Consider the 7 single layers in the table below, whose minimum direct gap and electron affinity have been obtained from HSE06 calculations run in VASP 6.6.1. The calculations were done on structures relaxed beforehand with a separate method, r2SCAN+rVV10.

```json
[
  {"crystal": "Bi4Sb2Te8S", "minimum direct gap (eV)": 1.5, "electron affinity (eV)": 4.366},
  {"crystal": "GeBi2Te4", "minimum direct gap (eV)": 1.5, "electron affinity (eV)": 4.094},
  {"crystal": "SnO", "minimum direct gap (eV)": 3.7, "electron affinity (eV)": 2.561},
  {"crystal": "PbBi2Te4", "minimum direct gap (eV)": 1.7, "electron affinity (eV)": 4.287},
  {"crystal": "PtSnSe4", "minimum direct gap (eV)": 1.9, "electron affinity (eV)": 4.470},
  {"crystal": "PbIF", "minimum direct gap (eV)": 3.6, "electron affinity (eV)": 3.955},
  {"crystal": "TiGeO3", "minimum direct gap (eV)": 3.1, "electron affinity (eV)": 3.620}
]
```

Broadly speaking, the crystals with a larger electron affinity are those with a smaller minimum direct gap, though the link is a tendency rather than a rule. PtSnSe4 and GeBi2Te4 go against this tendency. PtSnSe4 has the larger electron affinity (4.470 eV against 4.094 eV), yet its minimum direct gap is larger: 1.9 eV against 1.5 eV.